**Calculated volume per atom and formation energy for a set of crystals that contain antimony**

For 10 crystals that contain antimony, the volume per atom and formation energy given below were computed with UPET at the PET-OMAD-S+D3(BJ) level.

```
crystal	structure	volume per atom (Å³)	formation energy (eV/atom)
Ca3Ag3Sb2As	P-62m	21.601	-0.765
Ca3Ag3SbAsP	P-6	20.093	-0.804
CdSb	Pbca	26.972	0.040
Al3SbAsP	Cm	23.150	-0.278
GaInSbP	Cm	25.850	-0.092
Ga5SbAs2P2	Cm	21.892	-0.253
Zn2SiGeSb4	I-4	26.581	0.098
Ga2In4Sb3As3	C2	28.182	-0.079
Ga5SbAs2P2	I-4m2	21.970	-0.247
Sb2TeSe2	R3m	26.361	-0.216
```

The highest formation energy in the table, 0.098 eV/atom, belongs to Zn2SiGeSb4, and the lowest, −0.804 eV/atom, to Ca3Ag3SbAsP. Crystals with a higher formation energy tend to have a larger volume per atom. This tendency is not without exceptions. Although Zn2SiGeSb4 has the higher formation energy (0.098 eV/atom against −0.079 eV/atom for Ga2In4Sb3As3), its volume per atom of 26.581 Å³ is smaller than that of Ga2In4Sb3As3, 28.182 Å³. For the 6 entries that contain arsenic, the mean formation energy amounts to −0.404 eV/atom, as against −0.042 eV/atom for the rest.